# Values of ionisation energy, minimum direct gap and electron affinity for films that contain indium

Below are 6 films that contain indium with their ionisation energy, minimum direct gap and electron affinity. All values were calculated with r2SCAN+rVV10 using VASP 6.6.1. All geometries were relaxed with LDA first, and the values here were calculated on those.

| crystal | crystal structure | film | ionisation energy (eV) | minimum direct gap (eV) | electron affinity (eV) |
|---|---|---|---|---|---|
| InBP2(11-20) | R3m | 7.2 Å | 5.18 | 0.914 | 4.445 |
| InAs(110) | zinc blende | 10.7 Å | 5.10 | 1.028 | 4.074 |
| In2SbP(110) | – | 9 Å, P at the surface | 5.06 | 0.790 | 4.273 |
| InTlSe2(101) | I4/mcm | 7.6 Å | 5.02 | 1.765 | 3.549 |
| In2SbAs(110) | – | 9 Å, As at the surface | 4.95 | 0.932 | 4.018 |
| InSb(110) | – | 9 Å, Sb at the surface | 4.77 | 1.194 | 3.840 |

The ionisation energy and the electron affinity mostly move together, so a higher ionisation energy usually means a larger electron affinity. Not every pair fits. The ionisation energy of InAs(110) is higher than that of In2SbP(110) (5.10 eV against 5.06 eV), and still the electron affinity of InAs(110) is smaller (4.074 eV against 4.273 eV). For the 3 crystals that contain antimony, the mean ionisation energy comes to 4.93 eV. The remaining crystals average 5.10 eV. At 5.18 eV, the ionisation energy of InBP2(11-20) is the highest ionisation energy here. The lowest ionisation energy is that of InSb(110), at 4.77 eV.